The density, minimum direct gap and lattice parameter a of 7 crystals of space group R3m that contain tellurium were calculated with LAK. The program was VASP. The results are in the table.

| crystal | density (g/cm³) | minimum direct gap (eV) | a (Å) |
|---|---|---|---|
| ZnCdTe2 | 5.3 | 1.2 | 4.56 |
| MgZnTe2 | 4.4 | 1.9 | 4.50 |
| KLaTeS | 4.1 | 2.6 | 4.52 |
| KScTeS | 3.6 | 1.8 | 4.09 |
| Mg2TeSe | 3.5 | 2.6 | 4.41 |
| MgHgTe2 | 5.5 | 0.5 | 4.69 |
| Zn2TeSe | 5.2 | 1.2 | 4.24 |

Sort the crystals by density. The lattice parameter a then mostly grows as well. So a higher density tends to mean a larger lattice parameter a. Compare Zn2TeSe and KLaTeS. The density is higher for Zn2TeSe, 5.2 g/cm³ against 4.1 g/cm³. Still, the lattice parameter a of Zn2TeSe is smaller, 4.24 Å against 4.52 Å.

Of all the crystals, MgHgTe2 has the largest lattice parameter a. It is 4.69 Å. At the other end stands KScTeS, with 4.09 Å. On average, the lattice parameter a is 4.53 Å for the crystals that contain magnesium, of which there are 3. It is 4.35 Å for the rest.